## The volume per atom and density of crystals of two elements from calculation

For 18 crystals of two elements I computed the volume per atom and density with r2SCAN. The calculations were carried out in the unnamed plane-wave code, and the table summarizes the results. I obtained the mean atomic mass from the chemical formula alone, not from the calculations.

| crystal | volume per atom (Å³) | density (g/cm³) | mean atomic mass (u) |
|---|---|---|---|
| TaN (zinc blende) | 13.3 | 12.2 | 97 |
| NbPd3 (I4/mmm) | 15.3 | 11.2 | 103 |
| YbB2 (P6/mmm) | 11.5 | 9.3 | 65 |
| HfBe2 (P6/mmm) | 13.1 | 8.3 | 66 |
| NiGe (Pnma) | 13.3 | 8.2 | 66 |
| Cd2O (P4_2/nmc) | 17.7 | 7.5 | 80 |
| NiO (CsCl type) | 8.7 | 7.2 | 37 |
| MoSe (zinc blende) | 27.0 | 5.4 | 87 |
| SnO (wurtzite) | 21.7 | 5.2 | 67 |
| InP3 (Cu3Au type) | 17.8 | 4.8 | 52 |
| MnS (R-3m) | 17.3 | 4.2 | 43 |
| Al2O3 (corundum) | 8.5 | 4.0 | 20 |
| BeI2 (Ibam) | 37.4 | 3.9 | 88 |
| CsH (I4/mmm) | 32.4 | 3.4 | 67 |
| Si2S (P6_3/mmc) | 15.9 | 3.1 | 29 |
| SiO2 (P4_2/nmc) | 10.9 | 3.1 | 20 |
| Mg2C3 (C2/m) | 10.8 | 2.6 | 17 |
| BeS (zinc blende) | 14.4 | 2.4 | 21 |

The mean atomic mass and the density broadly go together in this table. A higher mean atomic mass usually comes with a higher density. The trend breaks down for BeI2 relative to YbB2. Its mean atomic mass is higher, at 88 u against 65 u, but its density is lower, at 3.9 g/cm³ against 9.3 g/cm³. Although its atoms are heavier, BeI2 is the less dense of the two. The reason is that they take up more room, with a volume per atom of 37.4 Å³ against 11.5 Å³ for YbB2. I also find the opposite behaviour for CsH and NiO, where the higher mean atomic mass belongs to CsH (67 u, compared with 37 u for NiO) but the density of CsH, 3.4 g/cm³, is lower than the 7.2 g/cm³ obtained for NiO. CsH has heavier atoms than NiO and is nevertheless less dense. This is because each atom of CsH occupies 32.4 Å³, compared with 8.7 Å³ in NiO, which more than offsets the higher mass.